For 6 crystals that contain gallium, the table gives the band gap and effective electron mass as obtained from r2SCAN calculations carried out with VASP 6.6.1. The crystal structures used here had been relaxed beforehand with PBE. No calculation enters the mean atomic mass. It follows from the formula of each crystal.

| crystal | mean atomic mass (u) | band gap (eV) | electron mass (mₑ) |
|---|---|---|---|
| Al2Ga2Sb3As (Pm) | 79.20 | 0.43 | 0.1 |
| AlGa4P4N (Cm) | 44.38 | 0.75 | 0.1 |
| Ga2B3PN4 (Imm2) | 25.89 | 1.25 | 0.4 |
| Y2GaInO6 (P-6m2) | 45.83 | 2.68 | 0.4 |
| Y3GaO6 (R3) | 43.24 | 4.69 | 0.5 |
| GaOs2P (P2_1) | 120.29 | 0.33 | 1.4 |

There is a general tendency in the table for the band gap to be smaller when the mean atomic mass is higher. An exception is found in Y2GaInO6 and AlGa4P4N, where the crystal with the higher mean atomic mass, Y2GaInO6 (45.83 u against 44.38 u), has the larger band gap, 2.68 eV against 0.75 eV. Taking the 3 crystals that contain phosphorus as one group and the rest as another, the mean band gap comes to 0.78 eV and 2.60 eV.